# Table of elastic constant C44 and minimum optical phonon frequency for crystals that contain germanium

For each of 10 crystals that contain germanium, the table records the elastic constant C44 and minimum optical phonon frequency as calculated with PBE in GPAW.

```
crystal	C44 (GPa)	min. optical phonon at Γ (cm⁻¹)
GeS (R3m)	36	124
CdAg2Ge (Heusler)	13	69
Si2Ge3Pb (I-4m2)	41	44
CaMoGeO6 (P312)	37	-45
Si3Ge (R3m)	53	95
GePb3 (P-4m2)	13	11
Si6GeSn (R3m)	47	87
SiGeS4 (I-4)	25	100
TiGe2SnO6 (R3m)	28	65
Si3Ge (P3m1)	46	87
```

No crystal in the table exceeds the minimum optical phonon frequency of GeS, which is 124 cm⁻¹, and none falls below that of CaMoGeO6, which is -45 cm⁻¹. The minimum optical phonon frequency and the elastic constant C44 show no clear relation in this table. Negative entries in the phonon table should be read as imaginary frequencies. Where one occurs, the structure is not stable in the form given.